# Table: change in volume per atom and distance to the site's neighbours, point defects in crystals that contain indium

The table lists change in volume per atom and distance to the site's neighbours for 8 point defects in crystals that contain indium, all calculated with LDA in CP2K 2026.2.

```
crystal     crystal structure                      defect  change in volume (%)  mean distance to neighbours (Å)
ZnIn2S4                   R3m                      25% Sb                  5.49                             2.84
GaInSbP                  P3m1                      25% Sn                  0.65                             2.68
AlIn3BiAs3               Amm2  Si-doped, cell of 32 atoms                 −2.34                             2.51
Ga2In3P5                I-4m2                      20% Te                  9.90                             2.78
GaInSb2                  P3m1  Zn-doped, cell of 36 atoms                 −1.56                             2.59
In4Te3                   R-3m  Pb-doped, cell of 28 atoms                  1.01                             3.15
Ga4InP5                   R3m                    8.33% Zn                 −0.48                             2.33
Al5InSb6                   Pm                    16.7% Sn                  0.05                             2.67
```

- Of all entries, Ga2In3P5 with 20% Te shows the largest change in volume per atom (9.90 %) and Si-doped AlIn3BiAs3 the smallest (−2.34 %).
- On the whole, crystals with a larger change in volume per atom also have a larger distance to the site's neighbours, though not without exception.
- Against the trend, Ga2In3P5 with 20% Te has a distance to the site's neighbours of 2.78 Å, smaller than the 3.15 Å of Pb-doped In4Te3, even though its change in volume per atom of 9.90 % is larger than the 1.01 % of Pb-doped In4Te3.